### Crystals of space group I-4, density and formation energy from calculation

For 9 crystals of space group I-4, the density and formation energy given below were calculated with MACE-MPA-0 using MACE.

| crystal | density (g/cm³) | formation energy (eV/atom) |
|---|---|---|
| GaCuBTe4 | 5.811 | −0.05 |
| GaAuGeTe4 | 6.315 | −0.19 |
| Ga4InAs5 | 5.133 | −0.32 |
| CdCu2SiSe4 | 5.183 | −0.38 |
| Si5GeN8 | 3.836 | −0.87 |
| BaSrAu4O8 | 8.811 | −1.20 |
| AlBiO4 | 4.219 | −1.63 |
| ZrGeSn2O8 | 6.488 | −2.14 |
| SrCaNbGaO6 | 5.177 | −2.79 |

The highest density, 8.811 g/cm³, belongs to BaSrAu4O8, the lowest, 3.836 g/cm³, to Si5GeN8. The table shows no clear relation between density and formation energy. The density of CdCu2SiSe4 (5.183 g/cm³) is close to that of SrCaNbGaO6 (5.177 g/cm³), while the formation energy is −0.38 eV/atom and −2.79 eV/atom respectively.